The following table holds 16 point defects in crystals that contain niobium. For each of them the distance to the site's neighbours and change in volume per atom were calculated with PBEsol, and the program used was VASP.

| crystal | crystal structure | defect | mean distance to neighbours (Å) | change in volume (%) |
|---|---|---|---|---|
| NbAl5 | R-3c | Zr-doped, cell of 36 atoms | 2.880 | 1.3 |
| K2TaNbO6 | Pm | 16.7% P | 2.749 | 32.4 |
| TiNbAl6 | C2/m | 16.7% Zn | 2.792 | -1.0 |
| TaNb2N3 | Amm2 | 16.7% S | 2.344 | 7.4 |
| ScNbO4 | P2/c | 25% V | 1.911 | -2.2 |
| NbAl | Cmmm | 5.56% Zn | 2.855 | -0.3 |
| TaNbC2 | P-6m2 | V-doped, cell of 36 atoms | 2.202 | -1.0 |
| NbSiC2 | P6_3mc | Ta-doped, cell of 32 atoms | 2.068 | 0.0 |
| TaNbP2 | Pmm2 | 25% S | 2.514 | -0.8 |
| NbCr2 | cubic Laves | 25% Ta | 2.874 | -0.1 |
| Hf2Ti3NbN6 | C2/m | 8.33% C | 2.177 | 0.6 |
| Ti3NbSi8 | Amm2 | 3.12% As | 2.615 | 0.6 |
| TaNbCN | P3m1 | 11.1% Zr | 2.260 | 0.7 |
| NbVO4 | P-42_1m | 6.25% H | 2.097 | 0.6 |
| Nb2CrCo3 | P6_3/mmc | 25% Zn | 2.403 | 0.5 |
| Nb2N | P-31m | 16.7% B | 2.208 | 2.0 |

The change in volume per atom and the distance to the site's neighbours do not appear to be related in any clear way here. Splitting the table in two, we find a mean distance to the site's neighbours of 2.842 Å for the 3 crystals that contain aluminium and of 2.340 Å for the rest.